### Crystals of four elements: density of states near the Fermi level and volume per atom

Calculated with PBE in Quantum ESPRESSO, the density of states near the Fermi level and volume per atom of 15 crystals of four elements are listed here. The mean atomic mass column follows directly from each formula.

```
crystal     structure  DOS within 0.2 eV of the Fermi level (states/eV per atom)  mean atomic mass (u)  volume per atom (Å³)
Ba2NbAsO6      P4/mmm                                                      0.063                    54                14.504
BaHfBiSb          R3m                                                      0.238                   162                33.411
Nb2W3C2N3       P-6m2                                                      0.270                    80                10.725
In4PClO4         C2/m                                                      0.281                    59                18.454
Mn2Al2GaSi       P4mm                                                      0.304                    44                14.497
SrMgTa2N4       I-4m2                                                      0.350                    66                12.120
Zr2HfMoC4          Cm                                                      0.360                    63                12.123
ZrHfTiN3         Imm2                                                      0.397                    60                11.240
ZnNi2PdSb4       P2/m                                                      0.402                    97                19.824
ZrHfTi2N4        Cmmm                                                      0.431                    53                10.902
Cu6PdRuN2      P4/mmm                                                      0.488                    62                11.662
Nb4CS2N         P-3m1                                                      0.548                    58                13.729
ZrTiMo2Si4       Pmm2                                                      0.570                    55                15.861
CoPtSiGe         Pmm2                                                      0.572                    89                13.890
Zr4Mo2CN        P-3m1                                                      1.091                    73                16.234
```

Density of states near the Fermi level ranges from 0.063 states/eV per atom for Ba2NbAsO6 to 1.091 states/eV per atom for Zr4Mo2CN. In these data, volume per atom does not follow density of states near the Fermi level in any clear way. For the 3 crystals that contain molybdenum, the density of states near the Fermi level averages 0.674 states/eV per atom. The remaining crystals average 0.362 states/eV per atom.